Computed density, formation energy and volume per atom of crystals that contain indium

We calculated density, formation energy and volume per atom for 10 crystals that contain indium. The method was PBEsol and the program was VASP. The results are collected in the table below. The mean atomic mass follows from the formula alone. No calculation of the crystal is needed for it.

```json
[
  {"crystal": "In4Cu", "structure": "C2/m", "mean atomic mass (u)": 104.6, "density (g/cm³)": 7.764, "formation energy (eV/atom)": 0.0784, "volume per atom (Å³)": 22.363},
  {"crystal": "AlInSn4P2", "structure": "P-6m2", "mean atomic mass (u)": 84.8, "density (g/cm³)": 6.021, "formation energy (eV/atom)": 0.0378, "volume per atom (Å³)": 23.392},
  {"crystal": "In6PN5", "structure": "P3m1", "mean atomic mass (u)": 65.8, "density (g/cm³)": 6.476, "formation energy (eV/atom)": 0.0206, "volume per atom (Å³)": 16.878},
  {"crystal": "In9Pb", "structure": "C2", "mean atomic mass (u)": 124.1, "density (g/cm³)": 7.869, "formation energy (eV/atom)": 0.0034, "volume per atom (Å³)": 26.178},
  {"crystal": "In2Se3", "structure": "R-3m", "mean atomic mass (u)": 93.3, "density (g/cm³)": 6.478, "formation energy (eV/atom)": -0.0488, "volume per atom (Å³)": 23.920},
  {"crystal": "InAu9Sn2", "structure": "P2", "mean atomic mass (u)": 177.1, "density (g/cm³)": 16.058, "formation energy (eV/atom)": -0.0743, "volume per atom (Å³)": 18.311},
  {"crystal": "InBPN", "structure": "R3m", "mean atomic mass (u)": 42.7, "density (g/cm³)": 5.155, "formation energy (eV/atom)": -0.2261, "volume per atom (Å³)": 13.739},
  {"crystal": "AlInB4P3N3", "structure": "Cm", "mean atomic mass (u)": 26.7, "density (g/cm³)": 4.002, "formation energy (eV/atom)": -0.2650, "volume per atom (Å³)": 11.064},
  {"crystal": "InAg5SbO6", "structure": "P312", "mean atomic mass (u)": 67.1, "density (g/cm³)": 8.003, "formation energy (eV/atom)": -0.7825, "volume per atom (Å³)": 13.917},
  {"crystal": "MgTiIn2S6", "structure": "R3", "mean atomic mass (u)": 49.4, "density (g/cm³)": 4.037, "formation energy (eV/atom)": -0.9295, "volume per atom (Å³)": 20.327}
]
```

The largest volume per atom in this set belongs to In9Pb, and the smallest volume per atom belongs to AlInB4P3N3. Their values are 26.178 Å³ and 11.064 Å³. Compare the columns for volume per atom and mean atomic mass. Where the volume per atom is larger, the mean atomic mass is mostly higher too.

AlInSn4P2 and InAu9Sn2 go against this tendency. AlInSn4P2 has the larger volume per atom of the two (23.392 Å³ and 18.311 Å³), but its mean atomic mass of 84.8 u is lower than that of InAu9Sn2, which is 177.1 u. Likewise, compare MgTiIn2S6 with InAg5SbO6. The volume per atom is larger for MgTiIn2S6, at 20.327 Å³ rather than 13.917 Å³. The mean atomic mass does not follow this order. It is lower for MgTiIn2S6, 49.4 u against 67.1 u. Of the crystals in the table, 3 contain nitrogen. These have a mean volume per atom of 13.894 Å³. The other crystals have a mean of 21.201 Å³.